# Screening results: band gap, electron affinity and ionisation energy for films with (010) faces

This table brings together the band gap, electron affinity and ionisation energy of 6 films with (010) faces. The numbers come from calculations with LDA in SIESTA. The crystal structures were relaxed beforehand with PBE.

```
crystal         crystal structure    film  band gap (eV)  electron affinity (eV)  ionisation energy (eV)
K2TaAgS4(010)                Fddd  16.9 Å            1.7                   3.416                     5.2
TaNbO5(010)                P2_1/m   5.8 Å            2.1                   4.180                     6.3
YScN2(010)                   C2/m   8.3 Å            0.3                   2.619                     2.9
GaIn5As6(010)                  Cm   6.5 Å            0.6                   4.499                     5.1
ZrTiPb2O6(010)               Amm2  16.1 Å            2.4                   3.116                     5.5
Ge2SiN4(010)               P2_1/m   6.1 Å            1.3                   5.026                     6.3
```

The band gap and the ionisation energy follow each other fairly well. A larger band gap usually means a higher ionisation energy. Not every crystal fits, though. ZrTiPb2O6(010) has a band gap of 2.4 eV against 1.3 eV for Ge2SiN4(010), but its ionisation energy, at 5.5 eV, is lower than the 6.3 eV of Ge2SiN4(010). The largest band gap belongs to ZrTiPb2O6(010) and the smallest band gap to YScN2(010), with 2.4 eV and 0.3 eV respectively.